### Crystals of three elements and their density and mean nearest-neighbour distance

The table lists the density and mean nearest-neighbour distance of 14 crystals of three elements, as calculated with LDA in SIESTA 5.4.2. Unlike the other columns, the mean atomic mass is derived directly from the formula rather than calculated.

```
crystal,structure,density (g/cm³),mean atomic mass (u),mean nearest-neighbour distance (Å)
TiVN,P4/nmm,5.9,37.61,1.9667
InNi3Sn2,P6/mmm,9.0,88.05,2.5748
MgNiO2,R-3m,5.4,28.75,2.0639
SiGe2Sn,P-4m2,4.9,73.01,2.4780
NaRhO2,R-3m,6.3,39.47,2.1165
LiSbTe2,Pnnm,5.7,95.97,3.0251
Fe2Co3Ni3,Pmmm,9.5,58.07,2.4171
MgZn2S3,Pmn2_1,3.5,41.87,2.3309
TaBiC2,P3m1,10.1,103.49,2.1685
VPt3Se8,P2/m,8.8,105.66,2.5110
Al3Ni2Ru,P4/mmm,6.9,49.90,2.4888
MgZnO2,C2/m,5.5,30.42,2.0839
NiPtSi2,Pmc2_1,9.8,77.49,2.3025
HfTiSe4,Pc,7.2,90.37,2.5379
```

A larger mean nearest-neighbour distance is in general accompanied by a higher mean atomic mass. The tendency is not followed by Al3Ni2Ru and TaBiC2. Although the mean nearest-neighbour distance of Al3Ni2Ru is larger (2.4888 Å against 2.1685 Å), its mean atomic mass is lower than that of TaBiC2 (49.90 u against 103.49 u). The mean nearest-neighbour distance ranges from 1.9667 Å for TiVN to 3.0251 Å for LiSbTe2. MgZn2S3 and NiPtSi2 are nearly alike in mean nearest-neighbour distance (2.3309 Å and 2.3025 Å) yet differ clearly in mean atomic mass (41.87 u and 77.49 u).